We calculated the volume per atom and formation energy of 6 crystals that contain cobalt with r2SCAN, using the unnamed plane-wave code. The results are shown in the table below.

\begin{tabular}{lrr}
\hline
crystal & volume per atom (Å³) & formation energy (eV/atom) \\
\hline
TiAl4Co (Amm2) & 14.26 & -0.335 \\
LaCoO3 (R-3c) & 11.01 & -2.552 \\
TiAlCoRu (F-43m) & 12.94 & -0.756 \\
Co2Ni2RuSi10 (R3m) & 13.11 & -0.381 \\
AlCoCuRu (P4mm) & 12.26 & -0.087 \\
FeCo (CsCl type) & 11.43 & -0.235 \\
\hline
\end{tabular}

If we compare the formation energy with the volume per atom, no clear pattern appears. Knowing one of them here does not tell us much about the other.